## Crystals of four elements compared by band gap and effective electron mass

For each of 8 crystals of four elements the table gives band gap and effective electron mass from PBEsol calculations run in VASP.

```
crystal            band gap (eV)  electron mass (mₑ)
CaZrGa2O6 (R32)            3.470                0.81
LiLu4ScS8 (F-43m)          1.955                0.55
Sc3Ga2InN6 (C2)            1.554                0.51
YSc2In2N5 (P1)             1.384                0.46
Ba2SrHf3O9 (Cmmm)          3.547                0.46
Cu6HS2Cl (C2)              0.376                0.35
Sn3TeSe3S2 (R3)            0.326                0.28
ZnSiSbAs (Pc)              0.530                0.06
```

No crystal in the table exceeds CaZrGa2O6 in effective electron mass (0.81 mₑ), and none falls below ZnSiSbAs (0.06 mₑ). Crystals with a larger effective electron mass tend to have a larger band gap. An exception: LiLu4ScS8 has a larger effective electron mass than Ba2SrHf3O9 (0.55 mₑ against 0.46 mₑ), yet its band gap is smaller (1.955 eV against 3.547 eV).